The following table presents the outward shift of the neighbours, maximum gap near the Fermi level and maximum shift of a host atom of 8 point defects in crystals that contain aluminium, as calculated with LDA using VASP.

```
crystal	crystal structure	defect	mean outward shift of neighbours (Å)	max. gap near the Fermi level (eV)	max. shift of a host atom (Å)
La2AlGaO6	C2/m	Al-on-Ga antisite, cell of 40 atoms	-0.05	3.8	0.1
Al5GaN6	Cm	Ga-on-Al antisite (site 1 of 5), cell of 36 atoms	0.04	3.8	0.1
ScZnAlO4	Imma	Sc-on-Al antisite, cell of 28 atoms	0.13	3.6	0.2
Mg2NbAlO6	R3	Al vacancy, cell of 39 atoms	0.23	3.6	0.3
AlSb	zinc blende	Al vacancy, cell of 31 atoms	-0.39	0.8	0.4
GaAlP2	P-4m2	P vacancy (next to 4 Al), cell of 31 atoms	-0.21	0.8	0.2
AlGa2In2As5	Cm	Al-on-Ga antisite (site 2 of 2), cell of 30 atoms	0.01	0.4	0.0
Al2InSb2As	I-4m2	Sb-on-Al antisite, cell of 30 atoms	0.24	0.4	0.4
```

Among the crystals in the table, the Sb-on-Al antisite in Al2InSb2As has the largest outward shift of the neighbours, at 0.24 Å, and the Al vacancy in AlSb has the smallest outward shift of the neighbours, at -0.39 Å. The values given here reveal no systematic dependence of the maximum shift of a host atom on the outward shift of the neighbours.